### Results for crystals of three elements: maximum atomic spin moment, density of states near the Fermi level and degree of spin polarisation near the Fermi level

Using GPAW 26.7.0 and PBE, we obtained the maximum atomic spin moment, density of states near the Fermi level and degree of spin polarisation near the Fermi level of 9 crystals of three elements, listed in the table that follows. All structures were taken from an earlier relaxation with PBEsol. Unlike the calculated values, the mean atomic mass comes from the formula rather than from the calculations.

```
crystal   structure  max. spin moment of an atom (μB)  DOS within 0.2 eV of the Fermi level (states/eV per atom)  mean atomic mass (u)  degree of spin polarisation (%)
VFeB8          P2/m                             0.260                                                      0.257                    19                               29
NbRuO4         Cmmm                             0.265                                                      0.673                    43                               20
SrCo2P2      I4/mmm                             0.305                                                      0.707                    53                               30
Li6FePb2      P-62m                             2.722                                                      0.783                    57                               65
LaCoP3         C2/m                             0.463                                                      0.574                    58                                1
CoPdB          Ima2                             0.775                                                      0.945                    59                               45
Fe6CoPd        Amm2                             2.708                                                      0.760                    63                               50
GaFe6Sn      P4/mmm                             2.300                                                      0.506                    65                               64
GaCoRe2     Heusler                             0.898                                                      1.347                   125                               47
```

On the whole, the degree of spin polarisation near the Fermi level rises with the maximum atomic spin moment. One exception is given by LaCoP3 and VFeB8: the maximum atomic spin moment is larger for LaCoP3 (0.463 μB) than for VFeB8 (0.260 μB), while the degree of spin polarisation near the Fermi level is lower for LaCoP3 (1 %) than for VFeB8 (29 %). The maximum atomic spin moment ranges from 0.260 μB for VFeB8 to 2.722 μB for Li6FePb2.